**Calculated densities of states near the Fermi level for crystals of space group I4/mcm**

Below are 8 crystals of space group I4/mcm. Their densities of states near the Fermi level come from calculations with optB86b-vdW, run in VASP 6.6.1. The crystal structures were relaxed beforehand with PBEsol, a different method from the one used for these values. One column needs no calculation at all. The mean atomic mass comes straight from the chemical formula.

| crystal | mean atomic mass (u) | DOS within 0.2 eV of the Fermi level (states/eV per atom) |
|---|---|---|
| NiSi2 | 38.29 | 0.3 |
| LiSi2 | 21.04 | 0.3 |
| CuSi2 | 39.91 | 0.4 |
| AgSi2 | 54.68 | 0.4 |
| MnSi2 | 37.04 | 0.6 |
| Mn2B | 40.23 | 0.8 |
| Fe2B | 40.83 | 0.8 |
| FeSb2 | 99.79 | 0.9 |

For the density of states near the Fermi level, a mean of 0.4 states/eV per atom holds for the 5 crystals that contain silicon, and a mean of 0.8 states/eV per atom for the others. Compare the columns for density of states near the Fermi level and mean atomic mass. Where the density of states near the Fermi level is higher, the mean atomic mass is mostly higher too. The tendency does not hold everywhere. Take Mn2B and AgSi2. The density of states near the Fermi level of Mn2B is 0.8 states/eV per atom and that of AgSi2 is 0.4 states/eV per atom, so Mn2B has the higher density of states near the Fermi level. Even so, the mean atomic mass of Mn2B is lower than that of AgSi2, 40.23 u compared with 54.68 u.